Calculated band gaps of crystals of space group R-3m

Calculated with G0W0@PBE in VASP 6.6.1, the band gaps of 8 crystals of space group R-3m are collected in the table below. Structures used here come from an earlier relaxation with PBEsol. From the formula alone follows the mean atomic mass, which is therefore not a calculated quantity.

| crystal | band gap (eV) | mean atomic mass (u) |
|---|---|---|
| MgO2 | 5.5 | 19 |
| CaCN2 | 5.5 | 20 |
| Li4SeS | 4.5 | 23 |
| LaAlH6 | 3.8 | 21 |
| NaRhO2 | 2.5 | 39 |
| Cs2O | 1.7 | 94 |
| LiYTe2 | 1.6 | 88 |
| NaNbN2 | 1.6 | 36 |

Taken over the whole table, a lower mean atomic mass is mostly found together with a larger band gap. Compare Cs2O and NaNbN2. Although the band gap of Cs2O is larger (1.7 eV against 1.6 eV), its mean atomic mass (94 u) is higher than the 36 u of NaNbN2.